**Computed maximum atomic spin moment and degree of spin polarisation near the Fermi level of selected crystals of four elements**

This file covers 10 crystals of four elements. Their maximum atomic spin moment and degree of spin polarisation near the Fermi level are results of calculations with PBEsol in Quantum ESPRESSO, not measured values. Mean atomic masses are included for reference. They follow from the formula of each crystal.

| crystal | structure | mean atomic mass (u) | max. spin moment of an atom (μB) | degree of spin polarisation (%) |
|---|---|---|---|---|
| TaCo4Ir2W | Amm2 | 123.12 | 0.2 | 5 |
| La2VCoSe6 | P4/mmm | 86.15 | 1.3 | 69 |
| Cs2TiPCl | P-6m2 | 76.02 | 1.1 | 82 |
| RuSnPb2O6 | P4/mmm | 73.02 | 0.6 | 9 |
| Mn3Co3Ni2N2 | Pmmm | 48.70 | 2.1 | 16 |
| CrMo2CN2 | Imm2 | 47.32 | 1.9 | 30 |
| LiLaRu2O6 | Imm2 | 44.40 | 0.4 | 4 |
| SrCaRu2O6 | Amm2 | 42.58 | 0.1 | 1 |
| Ca2FeCl2O2 | I4/mmm | 34.13 | 2.6 | 64 |
| LiAlCo2O4 | C2/m | 26.97 | 2.5 | 100 |

Within the table, the maximum atomic spin moment is largest for Ca2FeCl2O2, at 2.6 μB, and smallest for SrCaRu2O6, at 0.1 μB. Across the table, the maximum atomic spin moment mostly rises with the degree of spin polarisation near the Fermi level, though not in every case. One case that departs from this is Cs2TiPCl, whose degree of spin polarisation near the Fermi level of 82 % exceeds the 16 % of Mn3Co3Ni2N2, while its maximum atomic spin moment of 1.1 μB is smaller than the 2.1 μB of Mn3Co3Ni2N2.